Computed outward shift of the neighbours, maximum gap near the Fermi level and maximum shift of a host atom of lead vacancies

We report the outward shift of the neighbours, maximum gap near the Fermi level and maximum shift of a host atom of 9 lead vacancies. Each value was calculated with rev-vdW-DF2, as implemented in VASP 6.6.1.

| crystal | crystal structure | defect | mean outward shift of neighbours (Å) | max. gap near the Fermi level (eV) | max. shift of a host atom (Å) |
|---|---|---|---|---|---|
| SnPbO2 | P4mm | Pb vacancy, cell of 31 atoms | 0.2 | 1.044 | 0.2 |
| MgPb3O4 | P4mm | Pb vacancy (site 1 of 3), cell of 31 atoms | 0.2 | 1.748 | 0.2 |
| PbI2 | CdI2 type | Pb vacancy, −3% biaxial strain in the (0001) plane, cell of 26 atoms | -0.1 | 2.281 | 0.1 |
| PbO | P4/nmm | Pb vacancy, −1.5% biaxial strain in the (001) plane, cell of 31 atoms | 0.2 | 1.451 | 0.2 |
| MgPbO2 | P4mm | Pb vacancy (site 1 of 3), cell of 23 atoms | 0.6 | 0.743 | 0.9 |
| SnPb4Te2S3 | R3m | Pb vacancy (site 2 of 4), cell of 29 atoms | 0.0 | 0.658 | 0.2 |
| ZnPbS2 | P6_3mc | Pb vacancy, cell of 31 atoms | -0.2 | 0.960 | 0.2 |
| PbBr2 | P6_3mc | Pb vacancy, cell of 23 atoms | 0.0 | 2.068 | 0.3 |
| PbSe | rock salt | Pb vacancy, cell of 31 atoms | 0.0 | 0.288 | 0.1 |

The maximum gap near the Fermi level spans from 0.288 eV for the Pb vacancy in PbSe to 2.281 eV for the Pb vacancy in PbI2. The outward shift of the neighbours and the maximum gap near the Fermi level show no clear relation in this set.